### Results for crystals that contain vanadium: shear modulus and formation energy

This table gives calculated values of the shear modulus and formation energy for 12 crystals that contain vanadium. The calculations used PET-OMat-S and were carried out in UPET.

\begin{tabular}{lrrr}
\hline
crystal & structure & shear modulus (GPa) & formation energy (eV/atom) \\
\hline
Ta3Nb2VN6 & Pm & 216.67 & -1.1663 \\
NbV3C4 & Pm-3m & 188.12 & -0.4178 \\
TaVC2 & R-3m & 181.49 & -0.5236 \\
VMnAl2B2 & Amm2 & 133.16 & -0.4434 \\
V2AlN & P6\_3/mmc & 108.17 & -0.8126 \\
V3Co4MoSi4 & P-43m & 98.96 & -0.4873 \\
VMnP2 & P-3m1 & 92.42 & -0.6698 \\
V2FeRu & P4/mmm & 78.64 & -0.1878 \\
V2FePd & P4/mmm & 63.52 & -0.1611 \\
ZrV2H4 & I4\_1/a & 62.98 & -0.3437 \\
ZrHfV2H8 & R-3m & 28.83 & -0.3416 \\
HfV2 & cubic Laves & 2.29 & 0.0224 \\
\hline
\end{tabular}

The formation energy and the shear modulus vary largely in opposite directions: a higher formation energy usually coincides with a lower shear modulus. One deviation concerns NbV3C4 and VMnP2. The formation energy is higher for NbV3C4, at -0.4178 eV/atom against -0.6698 eV/atom, but the shear modulus of NbV3C4, 188.12 GPa, is higher than that of VMnP2, 92.42 GPa. Of all the entries, HfV2 shows the highest formation energy (0.0224 eV/atom), while Ta3Nb2VN6 shows the lowest formation energy (-1.1663 eV/atom).